Table of mean nearest-neighbour distance and formation energy for crystals of space group C2/m that contain sulfur

Scope: 7 crystals of space group C2/m that contain sulfur. Quantities: mean nearest-neighbour distance and formation energy. Method: rev-vdW-DF2, run in CP2K. The mean atomic mass is not a calculated result. It follows from the chemical formula.

| crystal | mean nearest-neighbour distance (Å) | mean atomic mass (u) | formation energy (eV/atom) |
|---|---|---|---|
| Cu3AgRu2S6 | 2.231 | 58 | −0.19 |
| Ge6Te2SeS3 | 2.723 | 72 | −0.29 |
| PtSnS4 | 2.450 | 74 | −0.51 |
| Sn6Te2SeS3 | 2.974 | 95 | −0.46 |
| WSeS | 2.459 | 98 | −0.77 |
| TaPtSe2S2 | 2.491 | 100 | −0.61 |
| Pb6Te2SeS3 | 3.076 | 139 | −0.61 |

The formation energy ranges from −0.77 eV/atom for WSeS to −0.19 eV/atom for Cu3AgRu2S6. The mean atomic mass and the formation energy tend to move in opposite directions. Where the mean atomic mass is higher, the formation energy is mostly lower.

The tendency does not hold for Pb6Te2SeS3 and WSeS. Although Pb6Te2SeS3 has the higher mean atomic mass, 139 u against 98 u, its formation energy of −0.61 eV/atom is higher than the −0.77 eV/atom of WSeS. The series Ge6Te2SeS3 −0.29 eV/atom, Sn6Te2SeS3 −0.46 eV/atom, Pb6Te2SeS3 −0.61 eV/atom replaces one element by the next one down its group. The formation energy decreases at every step.